## Results for crystals of space group I4/mmm that contain aluminium: elastic constant C44 and elastic constant C12

I computed the elastic constant C44 and elastic constant C12 of 17 crystals of space group I4/mmm that contain aluminium at the PET-MAD-S 1.6 level with UPET, and the table below summarizes the values. I derived the mean atomic mass from the chemical formula, not from the calculations.

| crystal | C44 (GPa) | C12 (GPa) | mean atomic mass (u) |
|---|---|---|---|
| Al | 36.90 | 53.5 | 27 |
| ScAl8Cu4 | 51.45 | 73.2 | 40 |
| TiAl4Cu | 52.91 | 67.8 | 37 |
| Al4CuMo | 60.41 | 79.6 | 45 |
| Al4CuW | 75.36 | 90.1 | 59 |
| Al3Mo2 | 81.67 | 137.2 | 55 |
| Al3Mo | 94.43 | 184.2 | 44 |
| NbAl3 | 99.75 | 100.4 | 43 |
| Ti2AlCu | 100.84 | 65.7 | 47 |
| Ti2Al12WMo | 101.09 | 25.1 | 44 |
| Al3W2 | 101.28 | 190.3 | 90 |
| TaAl3 | 106.65 | 94.8 | 65 |
| Al2Mo | 128.50 | 189.9 | 50 |
| YSc2AlN4 | 141.59 | 80.6 | 33 |
| Sc3AlN4 | 185.39 | 101.8 | 27 |
| Al2InN3 | 193.59 | 68.8 | 35 |
| Sc2AlN3 | 197.69 | 42.4 | 26 |

For these crystals, knowing the elastic constant C44 says little about the mean atomic mass.